## Table of crystals of three elements with their minimum optical phonon frequency, bulk modulus and longitudinal speed of sound

Below you'll find minimum optical phonon frequency, bulk modulus and longitudinal speed of sound for 17 crystals of three elements. These are calculated values (PBEsol, run in GPAW 26.7.0).

```
crystal	structure	min. optical phonon at Γ (cm⁻¹)	bulk modulus (GPa)	longitudinal speed of sound (km/s)
AlBP2	P-4m2	178	115.83	9.035
BaTiO3	cubic perovskite	-177	180.06	7.402
ScTaO4	Cmmm	49	203.51	6.985
VRuSi	half-Heusler	209	196.98	6.141
AlNiCu	P3m1	111	151.41	5.793
KZnF3	cubic perovskite	119	82.99	5.753
RbMgF3	cubic perovskite	145	73.74	5.750
MgZn4S5	I-4	93	74.39	5.529
ZnTeO4	F-43m	-117	64.44	5.240
SiGe4Sn	P3m1	45	65.26	4.876
MgCuSe2	P-6m2	52	62.95	4.174
CdSnAs2	I-42d	41	55.69	3.936
TaNbBi2	Imm2	82	124.91	3.860
LuZrHf2	P-6m2	54	91.39	3.778
BaAgBi	P6_3/mmc	32	40.74	3.079
Cs2TeCl6	Fm-3m	45	11.48	2.365
HfSnTe4	I-4	26	14.91	1.945
```

Going up in longitudinal speed of sound, the bulk modulus mostly goes up as well: a higher longitudinal speed of sound tends to come with a higher bulk modulus. RbMgF3 and TaNbBi2 go against it. The longitudinal speed of sound of RbMgF3 is higher than that of TaNbBi2 (5.750 km/s and 3.860 km/s), but the bulk modulus of RbMgF3 is lower: 73.74 GPa compared with 124.91 GPa. The mean bulk modulus is 30.28 GPa among the 3 crystals that contain tellurium and 108.56 GPa among the remaining ones. A similar longitudinal speed of sound doesn't mean a similar bulk modulus here. AlNiCu and RbMgF3 have 5.793 km/s and 5.750 km/s, but 151.41 GPa and 73.74 GPa. At the top end for bulk modulus is ScTaO4 with 203.51 GPa. At the bottom is Cs2TeCl6 with 11.48 GPa.

The phonon frequencies are listed as usual, with imaginary ones given as negative numbers. A negative value therefore means the structure isn't stable in this form.